### Table of longitudinal speed of sound, maximum zone-centre phonon frequency without LO shift, Poisson's ratio and shear modulus for crystals of space group R3m

For 10 crystals of space group R3m, the longitudinal speed of sound, maximum zone-centre phonon frequency without LO shift, Poisson's ratio and shear modulus were calculated with MACE-MPA-0 using MACE 0.3.16, and the results are given below.

| crystal | longitudinal speed of sound (km/s) | max. phonon at Γ, no LO shift (cm⁻¹) | Poisson's ratio | shear modulus (GPa) |
|---|---|---|---|---|
| CdCoO2 | 4.97 | 513 | 0.412 | 22 |
| VSi2B | 6.94 | 512 | 0.380 | 39 |
| Mg2Cu3O5 | 5.78 | 510 | 0.412 | 22 |
| HfTiNb2Si4 | 5.71 | 354 | 0.277 | 64 |
| In7Sb3P4 | 3.89 | 316 | 0.332 | 19 |
| In4As3P | 4.10 | 302 | 0.326 | 22 |
| MgMnSe2 | 4.19 | 259 | 0.353 | 15 |
| Ga2In5As7 | 3.96 | 236 | 0.317 | 22 |
| LaInTeO | 3.60 | 215 | 0.339 | 19 |
| LuYBiSb | 3.47 | 149 | 0.261 | 32 |

- Splitting the table gives a mean Poisson's ratio of 0.388 for the 3 crystals that contain oxygen and 0.321 for all others.
- Where the Poisson's ratio is higher, the maximum zone-centre phonon frequency without LO shift is mostly higher too.
- LaInTeO and HfTiNb2Si4 go against this tendency. The Poisson's ratio of LaInTeO is higher (0.339 against 0.277), yet its maximum zone-centre phonon frequency without LO shift is lower: 215 cm⁻¹ against 354 cm⁻¹.